What follows is a table of 10 films with (11-20) faces with their mean nearest-neighbour distance and surface energy. None of the values is measured. All were calculated at the SevenNet-0 level using SevenNet.

| crystal | crystal structure | film | mean nearest-neighbour distance (Å) | surface energy (J/m²) |
|---|---|---|---|---|
| Al3Ga2Sb5(11-20) | R3m | 8.8 Å | 2.6557 | 0.410 |
| MnCoSn(11-20) | P6_3/mmc | 4.3 Å | 2.5177 | 0.969 |
| MnCo(11-20) | WC type | 3.7 Å | 2.4237 | 2.271 |
| Zn3CdHgS5(11-20) | R3m | 7.8 Å | 2.3696 | 0.299 |
| AlGa3AsP3(11-20) | R3m | 3.9 Å | 2.3399 | 0.551 |
| La2LuYO6(11-20) | P3m1 | 7.5 Å | 2.2097 | 0.912 |
| Nb2CN(11-20) | R-3m | 4.7 Å | 2.1485 | 2.111 |
| Al2TeC(11-20) | R3m | 9.2 Å | 2.0819 | 0.376 |
| Mg2ZnO3(11-20) | P-3m1 | 4.5 Å | 2.0427 | 2.065 |
| MgSiO3(11-20) | R-3 | 7.1 Å | 1.7811 | 1.260 |

Of all the crystals listed, MnCo(11-20) has the highest surface energy (2.271 J/m²) and Zn3CdHgS5(11-20) the lowest (0.299 J/m²). We see no systematic link between the mean nearest-neighbour distance and the surface energy among these crystals. The mean surface energy is 0.446 J/m² for the 3 crystals that contain aluminium and 1.412 J/m² for all the others.